Films that contain gold: calculated work function and density of states near the Fermi level

We report the work function and density of states near the Fermi level of 9 films that contain gold. Every value results from a calculation with PBEsol in SIESTA. The geometries stem from an earlier relaxation at the PBE level.

| crystal | crystal structure | film | work function (eV) | DOS within 0.2 eV of the Fermi level (states/eV per atom) |
|---|---|---|---|---|
| VAu4(110) | I4/m | 9.2 Å | 4.9 | 0.93 |
| AuMo6(111) | – | 13 Å, Au at the surface | 4.4 | 0.70 |
| Al2Tl2CoAu(11-20) | R-3m | 6.3 Å | 4.0 | 0.68 |
| In4Au(110) | Ccce | 5.7 Å | 4.0 | 0.57 |
| InCuAuSb(11-20) | P3m1 | 8.6 Å | 4.4 | 0.54 |
| CuAuSn8(010) | C222 | 12.2 Å | 4.0 | 0.50 |
| CuAu4(10-11) | R-3m | 10.1 Å | 5.1 | 0.32 |
| AgAu(10-11) | R-3m | 7.5 Å | 4.8 | 0.29 |
| CsNaAu2(110) | P4/mmm | 8.3 Å | 3.0 | 0.11 |

The table spans work function values between 3.0 eV, for CsNaAu2(110), and 5.1 eV, for CuAu4(10-11). No systematic connection between work function and density of states near the Fermi level appears in these data.